This table holds calculated Fermi velocity and mean nearest-neighbour distance for 8 crystals of two elements. The method was rev-vdW-DF2, and the program was Quantum ESPRESSO.

```
crystal             mean Fermi velocity (×10⁵ m/s)  mean nearest-neighbour distance (Å)
YIn3 (Cu3Au type)                              7.4                               3.2491
NiHg (CsCl type)                               5.4                               2.7034
GeSe (zinc blende)                             3.5                               2.7276
ZrSe2 (fluorite)                               3.3                               2.8427
ZnS (rock salt)                                4.0                               2.5331
YCl (CsCl type)                                7.4                               2.9785
WSe2 (CdI2 type)                               4.1                               2.5602
GePb (R-3m)                                    9.7                               2.7263
```

The Fermi velocity spans from 3.3 ×10⁵ m/s for ZrSe2 to 9.7 ×10⁵ m/s for GePb. In this set, the Fermi velocity does not follow the mean nearest-neighbour distance. GeSe and GePb have nearly the same mean nearest-neighbour distance, 2.7276 Å and 2.7263 Å. Their Fermi velocity differs clearly: 3.5 ×10⁵ m/s against 9.7 ×10⁵ m/s. Mean Fermi velocity: 3.6 ×10⁵ m/s for the 3 crystals that contain selenium, 6.8 ×10⁵ m/s for the others.